Calculated density of states near the Fermi level and transverse speed of sound of crystals of space group Fm-3m

We consider 14 crystals of space group Fm-3m. Their density of states near the Fermi level and transverse speed of sound, given in the table, are results of PBEsol calculations carried out in VASP 6.6.1.

| crystal | DOS within 0.2 eV of the Fermi level (states/eV per atom) | transverse speed of sound (km/s) |
|---|---|---|
| SrCaNb2O6 | 0.2 | 3.8 |
| BaSrNb2O6 | 0.2 | 3.8 |
| Ba2TiTaO6 | 0.2 | 3.8 |
| TiRh7 | 0.9 | 3.7 |
| Ba2RuSnO6 | 0.5 | 3.6 |
| Y6ZnGaC2 | 1.2 | 3.1 |
| Zn2Ni6C | 0.2 | 3.1 |
| Ni7Au | 1.7 | 2.8 |
| TiPd7 | 1.1 | 2.5 |
| LiPt7 | 1.1 | 2.2 |
| Pd7Sb | 1.2 | 1.9 |
| AuPt7 | 1.5 | 1.8 |
| Tl2WCl6 | 1.1 | 1.2 |
| Au7W | 1.2 | 1.1 |

On the whole, crystals with a higher transverse speed of sound have a lower density of states near the Fermi level. The tendency does not hold in every case. Compare Ni7Au and Tl2WCl6: the former has the higher transverse speed of sound (2.8 km/s against 1.2 km/s), but its density of states near the Fermi level is higher (1.7 states/eV per atom against 1.1 states/eV per atom). For the 4 crystals that contain oxygen, the mean transverse speed of sound amounts to 3.8 km/s, compared with 2.3 km/s for the remainder of the table.